**Crystals that contain molybdenum: maximum zone-centre phonon frequency without LO shift, bulk modulus and elastic constant C44**

Below are the maximum zone-centre phonon frequency without LO shift, bulk modulus and elastic constant C44 of 14 crystals that contain molybdenum. All values come from PET-OMAD-S calculations run in UPET.

| crystal | structure | max. phonon at Γ, no LO shift (cm⁻¹) | bulk modulus (GPa) | C44 (GPa) |
|---|---|---|---|---|
| TiMoN2 | P-3m1 | 587 | 305 | 210 |
| Ti2Mo2CN3 | R3m | 687 | 284 | 184 |
| Ti3MoN4 | P-6m2 | 613 | 277 | 170 |
| TaMo2B6 | P6/mmm | 826 | 272 | 176 |
| ZrMoCN | P4/mmm | 569 | 254 | 87 |
| HfTiMoN3 | P3m1 | 586 | 253 | 159 |
| NbRuMo2 | F-43m | 223 | 249 | 84 |
| AgMo3 | Pm-3n | 230 | 238 | 53 |
| GaMo6As | Pm-3 | 280 | 236 | 103 |
| Mo2BAs | P-6m2 | 602 | 222 | 185 |
| NbWMo2Si8 | I-4m2 | 406 | 194 | 155 |
| TiV4Mo | F-43m | 402 | 177 | 36 |
| Li2ZrMoO6 | R3 | 850 | 101 | 66 |
| Li2MoO4 | spinel | 897 | 80 | 58 |

On the whole, the bulk modulus goes up with the elastic constant C44: where the elastic constant C44 is higher, the bulk modulus is mostly higher too. One exception is Mo2BAs compared with ZrMoCN: Mo2BAs has the higher elastic constant C44 of the two (185 GPa against 87 GPa), yet its bulk modulus is lower (222 GPa against 254 GPa). Of all the crystals listed, TiMoN2 has the highest elastic constant C44 at 210 GPa, while TiV4Mo has the lowest at 36 GPa. Among the 5 crystals that contain nitrogen, the mean elastic constant C44 comes to 162 GPa. The other crystals reach a mean of 102 GPa.